Values of linear thermal expansion coefficient at 300 K and elastic constant C33 in crystals of space group I4_1/a that contain oxygen

This entry gives the calculated linear thermal expansion coefficient at 300 K and elastic constant C33 for 10 crystals of space group I4_1/a that contain oxygen, obtained with PET-OMAD-S in UPET 0.3.1.

```
crystal  linear thermal expansion at 300 K (×10⁻⁶/K)  C33 (GPa)
BaWO4                                          12.20         81
BiVO4                                          11.84        179
CaMoO4                                         14.44        124
SrWO4                                          11.52        101
BaMoO4                                         14.08         80
ZrSiO4                                          4.64        326
HfSiO4                                          4.61        347
BiPO4                                          11.21        187
SnSiO4                                          6.73        208
GeSnO4                                          7.70        217
```

As a rule, the linear thermal expansion coefficient at 300 K is smaller where the elastic constant C33 is higher, with some exceptions. Compared with BaWO4, CaMoO4 has a higher elastic constant C33 (124 GPa against 81 GPa) and still a linear thermal expansion coefficient at 300 K that is larger (14.44 ×10⁻⁶/K against 12.20 ×10⁻⁶/K). Among the crystals that contain silicon, 3 in number, the linear thermal expansion coefficient at 300 K averages 5.33 ×10⁻⁶/K. Among the rest it averages 11.86 ×10⁻⁶/K.